The 8 crystals of two elements in the table below were treated with PBE in the unnamed plane-wave code, and their calculated volume per atom and density are listed. The column for mean atomic mass requires no calculation, since it is fixed by the formula of each crystal.

| crystal | volume per atom (Å³) | mean atomic mass (u) | density (g/cm³) |
|---|---|---|---|
| CaZr3 (Cu3Au type) | 25.18 | 78 | 5.2 |
| BAs2 (P6/mmm) | 16.36 | 54 | 5.4 |
| KAg (CsCl type) | 35.16 | 73 | 3.5 |
| K3Rh (P6_3/mmc) | 37.59 | 55 | 2.4 |
| B3I2 (Cmmm) | 23.89 | 57 | 4.0 |
| PtSe2 (cubic Laves) | 19.60 | 118 | 10.0 |
| Rb3Sn (Fm-3m) | 50.55 | 94 | 3.1 |
| WMo2 (I4/mmm) | 15.92 | 125 | 13.1 |

The highest density in the table is that of WMo2 (13.1 g/cm³), and the lowest is that of K3Rh (2.4 g/cm³). Crystals with a higher density generally have a smaller volume per atom. CaZr3 and B3I2 depart from this pattern: with 5.2 g/cm³ against 4.0 g/cm³, CaZr3 has the higher density, yet its volume per atom of 25.18 Å³ is larger than the 23.89 Å³ found for B3I2. Its larger volume per atom notwithstanding, CaZr3 is denser than B3I2. This follows from the heavier average atom in CaZr3: 78 u, against 57 u.